## On the density and effective electron mass of crystals of four elements

Using CP2K with PBE+D3, the density and effective electron mass were computed for 7 crystals of four elements. The table below summarises the results.

```
crystal           density (g/cm³)  electron mass (mₑ)
BaSrAu4O8 (I-4)               8.9                 2.5
K2NaAlF6 (Fm-3m)              2.9                 0.5
MgCdAs2O7 (C2)                4.5                 0.3
Zn3CdSeS3 (Amm2)              4.6                 0.1
Bi3SbTe3Se3 (Cm)              7.2                 0.1
MgZn3Cd2O6 (Cm)               5.5                 0.1
MgZn2Cd3O6 (Cm)               5.6                 0.1
```

The density ranged from 2.9 g/cm³ for K2NaAlF6 to 8.9 g/cm³ for BaSrAu4O8. No clear relation between the density and the effective electron mass was apparent in this table.